Each row is one of 9 crystals of space group P4/nmm that contain nitrogen, and the columns give the elastic constant C12, formation energy and lattice parameter c. The numbers are calculated, using PBE as implemented in VASP.

| crystal | C12 (GPa) | formation energy (eV/atom) | c (Å) |
|---|---|---|---|
| InAlN2 | 51.5 | −0.28 | 8.84 |
| BaZnNF | 53.8 | −1.48 | 9.00 |
| YInN2 | 57.1 | −0.72 | 9.42 |
| YScN2 | 75.6 | −1.77 | 9.41 |
| SrTiN2 | 150.2 | −1.38 | 7.76 |
| SrGeN2 | 159.4 | −0.36 | 7.87 |
| TaNbN | 170.8 | −0.70 | 8.02 |
| TaVN | 212.8 | −0.86 | 7.46 |
| TaRuN | 249.9 | −0.57 | 7.98 |

The elastic constant C12 is highest for TaRuN (249.9 GPa) and lowest for InAlN2 (51.5 GPa). If you sort by elastic constant C12, the lattice parameter c tends to drop as you go along. It is a tendency, not a strict rule. Not every pair fits. For YInN2 the elastic constant C12 is 57.1 GPa and for InAlN2 it is 51.5 GPa, so YInN2 is ahead there. Its lattice parameter c, however, is larger: 9.42 Å for YInN2, 8.84 Å for InAlN2. There is a further exception when you compare TaNbN with SrTiN2. The elastic constant C12 of TaNbN is higher (170.8 GPa versus 150.2 GPa). Its lattice parameter c is nevertheless larger, 8.02 Å against 7.76 Å for SrTiN2. The 3 crystals that contain tantalum have a mean elastic constant C12 of 211.2 GPa. For the rest, the mean is 91.3 GPa.